The table below lists the density of states near the Fermi level and work function of 8 single layers, calculated with optB88-vdW in CP2K. The crystal structures had previously been relaxed with PBE+D3(BJ).

```
crystal,DOS within 0.2 eV of the Fermi level (states/eV per atom),work function (eV)
NbSe2,0.91,5.726
NbS2,0.88,6.298
VWS4,0.51,6.075
ZrTiPTe2,0.47,5.085
ReWSe4,0.37,4.462
ZrHfTaS6,0.32,5.484
ZrHfTaSe6,0.32,5.120
WMoTe4,0.19,4.570
```

The work function is largest for NbS2 (6.298 eV) and smallest for ReWSe4 (4.462 eV). There is a tendency for the work function to increase along with the density of states near the Fermi level: crystals with a higher density of states near the Fermi level mostly have a larger work function. An exception is ZrTiPTe2: its density of states near the Fermi level (0.47 states/eV per atom) is higher than that of ZrHfTaS6 (0.32 states/eV per atom), yet its work function (5.085 eV) is smaller than that of ZrHfTaS6 (5.484 eV).